## Effective electron mass, effective hole mass and density for crystals of four elements

The table lists the effective electron mass, effective hole mass and density of 14 crystals of four elements, calculated with PBEsol in VASP.

```
crystal      structure  electron mass (mₑ)  hole mass (mₑ)  density (g/cm³)
Al3GaInSb5        Imm2                0.05             0.1              4.8
MgZnCd2Se4        P3m1                0.09             0.3              5.0
YScAl2N4          Pmmm                0.21             0.3              4.6
TaAu3Te2Se2       Cmm2                0.23             0.3              8.7
Y6ScInN8          C2/m                0.26             0.5              6.1
Mg2TiSnO6       P4/mmm                0.29             1.3              4.4
Sr2HfSnO6         C2/m                0.38             2.0              7.1
SrMgHf2O6        I-42m                0.41             1.1              7.5
BaSrHf2O6       Pmc2_1                0.47             1.2              8.1
Ti2SiPb3O9      P4/mmm                0.62             0.4              8.6
SiGeSn2O6           R3                0.88             0.5              5.1
TaNbZnO6        P4_2nm                1.04             1.9              7.0
TaAlSi2O8        I-4m2                1.21             1.9              5.6
LuScSi2O7         C2/m                2.19             3.2              4.9
```

The highest density belongs to TaAu3Te2Se2 (8.7 g/cm³), the lowest density to Mg2TiSnO6 (4.4 g/cm³). Across these crystals, density and effective electron mass vary without a clear connection. The density averages 7.6 g/cm³ among the 3 crystals that contain hafnium and 5.9 g/cm³ among the others.